In this round I calculated electron affinity, ionisation energy and surface energy for 16 films with (100) faces using VASP with PBEsol, and I list the values here.

| crystal | crystal structure | film | electron affinity (eV) | ionisation energy (eV) | surface energy (J/m²) |
|---|---|---|---|---|---|
| MgGeO3(100) | C2/m | 10.7 Å | 4.585 | 6.6 | 0.9 |
| GaInS2(100) | Pmn2_1 | 7.5 Å | 4.512 | 5.9 | 0.5 |
| LiCuS2(100) | Pnnm | 11.7 Å | 5.243 | 5.9 | 0.3 |
| LiGaSeS(100) | Pmn2_1 | 9.7 Å | 3.826 | 5.8 | 0.3 |
| GaAlN2(100) | Pca2_1 | 10.9 Å | 3.555 | 5.7 | 2.1 |
| In2SeS(100) | Pmn2_1 | 4.0 Å | 4.244 | 5.5 | 0.2 |
| Ga2AsP(100) | Pmn2_1 | 3.9 Å | 3.766 | 5.4 | 0.6 |
| Cd4HgTe5(100) | I-4 | 5.1 Å | 3.708 | 5.3 | 0.4 |
| Li3Al2GaO6(100) | C2/m | 13.0 Å | 2.593 | 5.0 | 2.1 |
| Hg5Te4S(100) | Imm2 | 6.8 Å | 4.238 | 5.0 | 0.2 |
| Al2GaSb2As(100) | Imm2 | 6.4 Å | 4.947 | 5.0 | 0.7 |
| Ga3In2As5(100) | I-4m2 | 6.2 Å | 4.798 | 4.8 | 0.7 |
| Si3C(100) | Pmn2_1 | 6.7 Å | 4.623 | 4.7 | 1.4 |
| In5Sb2P3(100) | I-4m2 | 8.7 Å | 4.064 | 4.7 | 0.5 |
| In3Sb2As(100) | I-4m2 | 9.0 Å | 4.009 | 4.6 | 0.5 |
| BaCdPF(100) | P4/nmm | 8.6 Å | 2.541 | 3.7 | 0.7 |

Of the crystals in the table, MgGeO3(100) has the highest ionisation energy (6.6 eV) and BaCdPF(100) the lowest ionisation energy (3.7 eV). Knowing the electron affinity of a crystal here tells me little about its ionisation energy. The electron affinity of MgGeO3(100), 4.585 eV, is close to that of Si3C(100), 4.623 eV. The ionisation energy is not, since I get 6.6 eV and 4.7 eV. Averaged over the 3 crystals that contain phosphorus, the ionisation energy is 4.6 eV. For the rest it is 5.4 eV.